**A table of minimum direct gaps for crystals of space group R-3c that contain oxygen**

Using VASP with SCAN, the minimum direct gaps of 15 crystals of space group R-3c that contain oxygen were calculated, and they are listed in the following table. The crystal structures had been relaxed with r2SCAN before these calculations. The mean atomic mass was not calculated with the method above. It follows from the chemical formula.

```
crystal  minimum direct gap (eV)  mean atomic mass (u)
LuBO3                      5.987                    47
LaGaO3                     4.425                    51
LaYO3                      4.937                    55
CaCO3                      5.827                    20
In2O3                      1.705                    56
LuAsO3                     0.374                    60
GaBO3                      4.893                    26
LuInO3                     1.861                    68
MgCO3                      6.297                    17
MnCO3                      3.444                    23
AlInO3                     2.736                    38
SrCO3                      5.369                    30
Ga2O3                      3.609                    37
AlBO3                      6.871                    17
CdCO3                      4.261                    34
```

AlBO3 has the largest minimum direct gap in the table, 6.871 eV, and LuAsO3 has the smallest, 0.374 eV. Crystals with a larger minimum direct gap mostly have a lower mean atomic mass. An exception is LuBO3, whose minimum direct gap of 5.987 eV is larger than that of MnCO3 (3.444 eV), while its mean atomic mass, 47 u, is higher than that of MnCO3, 23 u. Although LaYO3 and GaBO3 are close in minimum direct gap (4.937 eV against 4.893 eV), their mean atomic masses are clearly apart: 55 u for LaYO3 and 26 u for GaBO3. Each step down the group in the series MgCO3 6.297 eV, CaCO3 5.827 eV, SrCO3 5.369 eV leads to a lower minimum direct gap.